**Crystals of two elements and their elastic constant C11, bulk modulus, volume per atom and density of states near the Fermi level**

The numbers below are calculated, not measured. They give elastic constant C11, bulk modulus, volume per atom and density of states near the Fermi level for 17 crystals of two elements, from PBEsol runs in CP2K.

| crystal | C11 (GPa) | bulk modulus (GPa) | volume per atom (Å³) | DOS within 0.2 eV of the Fermi level (states/eV per atom) |
|---|---|---|---|---|
| TaN (P-62m) | 562.05 | 326.5 | 11.1 | 0.1 |
| TiN (rock salt) | 641.12 | 301.5 | 9.4 | 0.4 |
| TiPt3 (Cu3Au type) | 398.18 | 274.5 | 14.9 | 0.4 |
| ZrW2 (cubic Laves) | 333.51 | 227.1 | 18.3 | 0.5 |
| SnO2 (fluorite) | 448.59 | 180.2 | 11.6 | 0.0 |
| CoS (rock salt) | 325.73 | 175.4 | 12.2 | 1.3 |
| AlNi (CsCl type) | 219.71 | 170.5 | 11.8 | 0.4 |
| AlPd (CsCl type) | 202.27 | 168.7 | 14.2 | 0.3 |
| CoSe (rock salt) | 262.77 | 142.0 | 14.5 | 1.3 |
| MnAu (CsCl type) | 150.24 | 133.7 | 15.9 | 0.6 |
| TiAs (rock salt) | 304.49 | 125.5 | 17.1 | 0.8 |
| Au2Bi (cubic Laves) | 155.41 | 123.6 | 21.2 | 0.2 |
| RuSn2 (I4/mcm) | 213.52 | 122.7 | 20.2 | 0.7 |
| TaCd3 (Cu3Au type) | 165.13 | 116.1 | 19.2 | 0.4 |
| YAl2 (cubic Laves) | 179.08 | 82.2 | 20.0 | 0.6 |
| LaTe (rock salt) | 161.42 | 62.2 | 33.3 | 0.6 |
| LiHf2 (I4/mmm) | 147.86 | 45.9 | 20.8 | 0.6 |

The highest elastic constant C11 in the table belongs to TiN (641.12 GPa). The lowest belongs to LiHf2 (147.86 GPa). If you sort by bulk modulus, the elastic constant C11 mostly rises along with it. A higher bulk modulus tends to mean a higher elastic constant C11. The trend breaks for MnAu and YAl2. Their bulk moduli are 133.7 GPa and 82.2 GPa, their elastic constants C11 150.24 GPa and 179.08 GPa. So MnAu has the higher bulk modulus but a lower elastic constant C11.